Using PBE0@PBE in GPAW, band gaps were calculated for 15 crystals of space group P2_1/c, and the table gives the results. All structures come from an earlier relaxation with r2SCAN, a different method. Mean atomic masses are taken from the formula and are not results of the calculations.

```json
[
  {"crystal": "Na3YCl6", "mean atomic mass (u)": 37, "band gap (eV)": 7.6},
  {"crystal": "TaNO", "mean atomic mass (u)": 70, "band gap (eV)": 4.0},
  {"crystal": "ZrHfO4", "mean atomic mass (u)": 56, "band gap (eV)": 6.4},
  {"crystal": "HfSnO4", "mean atomic mass (u)": 60, "band gap (eV)": 5.1},
  {"crystal": "WO3", "mean atomic mass (u)": 58, "band gap (eV)": 3.8},
  {"crystal": "Li2SO4", "mean atomic mass (u)": 16, "band gap (eV)": 8.9},
  {"crystal": "NaHSO4", "mean atomic mass (u)": 17, "band gap (eV)": 8.6},
  {"crystal": "YNbO4", "mean atomic mass (u)": 41, "band gap (eV)": 4.8},
  {"crystal": "NaHSeO4", "mean atomic mass (u)": 24, "band gap (eV)": 6.6},
  {"crystal": "Li2SeO4", "mean atomic mass (u)": 22, "band gap (eV)": 7.2},
  {"crystal": "HgP4", "mean atomic mass (u)": 65, "band gap (eV)": 1.8},
  {"crystal": "K6Si2O7", "mean atomic mass (u)": 27, "band gap (eV)": 6.1},
  {"crystal": "CaMgTe4", "mean atomic mass (u)": 96, "band gap (eV)": 2.8},
  {"crystal": "ZrO2", "mean atomic mass (u)": 41, "band gap (eV)": 6.3},
  {"crystal": "NaTeHO4", "mean atomic mass (u)": 31, "band gap (eV)": 5.0}
]
```

With 8.9 eV, Li2SO4 has the largest band gap in the table, while HgP4 has the smallest, 1.8 eV. In most cases, the mean atomic mass is lower where the band gap is larger. Compare ZrHfO4 with NaTeHO4: ZrHfO4 has the larger band gap, 6.4 eV against 5.0 eV, and still its mean atomic mass (56 u) is higher than that of NaTeHO4 (31 u).